# Density and volume per atom of crystals of space group Cmcm

For 9 crystals of space group Cmcm, the density and volume per atom given here were computed at the PBE level using the unnamed code. Of the quantities listed, the mean atomic mass is the one determined by the formula and not by the calculations.

```
crystal   density (g/cm³)  mean atomic mass (u)  volume per atom (Å³)
NaH2                  0.7                  8.34                 18.49
KF                    2.5                 29.05                 19.66
MgBeS3                2.5                 25.90                 17.50
Sr                    2.6                 87.62                 55.58
SeO                   3.5                 47.48                 22.83
K3TaO3                3.6                 49.46                 23.00
KHfO2                 3.6                 62.40                 29.02
GeN                   6.1                 43.32                 11.70
ZrHf2Ge3              9.9                111.02                 18.63
```

A higher mean atomic mass usually goes with a higher density in this table. Sr and GeN run counter to this tendency. Sr has the higher mean atomic mass of the two, 87.62 u against 43.32 u, but a lower density, 2.6 g/cm³ against 6.1 g/cm³. Although the atoms of Sr are heavier, Sr is the less dense of the two because they take up more room, with a volume per atom of 55.58 Å³ against 11.70 Å³ for GeN. Density is the mean atomic mass divided by the volume per atom, so the larger volume accounts for the difference. The density is highest for ZrHf2Ge3 and lowest for NaH2, with values of 9.9 g/cm³ and 0.7 g/cm³ respectively.